**Crystals of space group C2/c: calculated minimum direct gap and mean nearest-neighbour distance**

The table below lists the minimum direct gap and mean nearest-neighbour distance of 14 crystals of space group C2/c, all calculated with r2SCAN in the unnamed plane-wave code. These results say nothing about whether every crystal here can be made, and some of them exist only on paper.

```
crystal,minimum direct gap (eV),mean nearest-neighbour distance (Å)
MgH2SO5,6.448,1.37
MgH2SeO5,4.559,1.46
Ge2SnO6,3.160,1.77
Al2SiO5,6.903,1.78
AsO2,2.685,1.83
Nb2O5,3.192,1.86
Ta2O5,3.849,1.89
NaMgGaO3,3.075,1.93
NaBiO2,1.536,2.17
AgBiO2,1.843,2.21
Ta2S5,0.768,2.30
Ta2Se5,0.303,2.44
KFeSe2,1.258,2.62
KSbS2,1.901,2.64
```

There is an inverse tendency here: a larger mean nearest-neighbour distance usually comes with a smaller minimum direct gap. KSbS2 does not fit this tendency: its mean nearest-neighbour distance is larger than that of Ta2S5 (2.64 Å against 2.30 Å), yet its minimum direct gap is larger (1.901 eV against 0.768 eV). Another case runs against the tendency. Al2SiO5 has a larger mean nearest-neighbour distance than MgH2SeO5, 1.78 Å compared with 1.46 Å, but its minimum direct gap of 6.903 eV is larger than the 4.559 eV found for MgH2SeO5.